Listed: defect formation energy and outward shift of the neighbours of 9 point defects in crystals that contain antimony, computed with PET-OMAD-S in UPET 0.3.1.

\begin{tabular}{lrrrr}
\hline
crystal & crystal structure & defect & defect formation energy (eV) & mean outward shift of neighbours (Å) \\
\hline
AlBSbP & Pmm2 & Al vacancy, cell of 31 atoms & -0.707 & -0.202 \\
Al2InSb3 & Cm & Al-on-In antisite (site 2 of 2), cell of 24 atoms & -0.081 & -0.103 \\
Na4PtRuSb4 & C2/m & Pt-on-Na antisite (15-fold site), cell of 30 atoms & 0.591 & -0.031 \\
La2CuPdSb4 & P-4m2 & Sb-on-Cu antisite, cell of 32 atoms & 0.968 & 0.316 \\
Ga2SbAs & P-4m2 & Ga-on-Sb antisite, cell of 32 atoms & 1.175 & -0.162 \\
In3SbAsP & Pm & In-on-As antisite (site 1 of 2), cell of 24 atoms & 1.738 & 0.107 \\
ZrGeSb & P4/nmm & Ge vacancy, cell of 23 atoms & 2.291 & -0.008 \\
BaHfBiSb & R3m & Sb vacancy, cell of 27 atoms & 2.751 & 0.422 \\
La5Sb3 & P6\_3/mcm & Sb vacancy, cell of 31 atoms & 2.958 & -0.005 \\
\hline
\end{tabular}

The defect formation energy ranges from -0.707 eV for the Al vacancy in AlBSbP to 2.958 eV for the Sb vacancy in La5Sb3. Where the defect formation energy is higher, the outward shift of the neighbours is usually larger as well. Compare the Ge vacancy in ZrGeSb (defect formation energy 2.291 eV, outward shift of the neighbours -0.008 Å) with the Sb-on-Cu antisite in La2CuPdSb4 (defect formation energy 0.968 eV, outward shift of the neighbours 0.316 Å). The Ge vacancy in ZrGeSb has the higher defect formation energy, yet the smaller outward shift of the neighbours. Neutral defects are considered. Energies are given for atoms exchanged with the pure elements.